## Computed mean nearest-neighbour distance and density for crystals that contain silver

For this table we took 11 crystals that contain silver and ran LDA calculations in SIESTA to get their mean nearest-neighbour distance and density. Unlike the other columns, the mean atomic mass needed no calculation, since the formula fixed it. The calculations said nothing about whether all of these crystals can be made. A few of them exist only on paper.

| crystal | mean nearest-neighbour distance (Å) | density (g/cm³) | mean atomic mass (u) |
|---|---|---|---|
| AgAu2Sn (P-6m2) | 2.74 | 12.395 | 155 |
| Y3AgIr2 (P-3m1) | 2.92 | 10.702 | 127 |
| Ag2Se (I4/mmm) | 2.70 | 8.121 | 98 |
| Nb3Ag (Fm-3m) | 2.81 | 9.392 | 97 |
| Co2Ag3Ru (P2/m) | 2.57 | 10.888 | 90 |
| SrAg2Si2 (I4/mmm) | 2.61 | 6.241 | 72 |
| Mg2CdAg (Heusler) | 2.87 | 6.155 | 67 |
| LiAgPtH2 (C2/c) | 1.83 | 10.139 | 62 |
| Al4Ni2CuAg (P4/mmm) | 2.51 | 6.570 | 50 |
| LiCuAgS2 (I-4m2) | 2.43 | 5.340 | 48 |
| AlAgO2 (P6_3/mmc) | 1.95 | 6.469 | 42 |

The largest mean nearest-neighbour distance in the table belonged to Y3AgIr2 (2.92 Å), and the smallest mean nearest-neighbour distance belonged to LiAgPtH2 (1.83 Å). On the whole, mean nearest-neighbour distance and mean atomic mass moved together here. Where the mean nearest-neighbour distance was larger, the mean atomic mass was mostly higher. Mg2CdAg and Ag2Se were among the cases that broke the trend. With 2.87 Å, Mg2CdAg had a mean nearest-neighbour distance that was larger than the 2.70 Å of Ag2Se, and still its mean atomic mass of 67 u was lower than the 98 u of Ag2Se.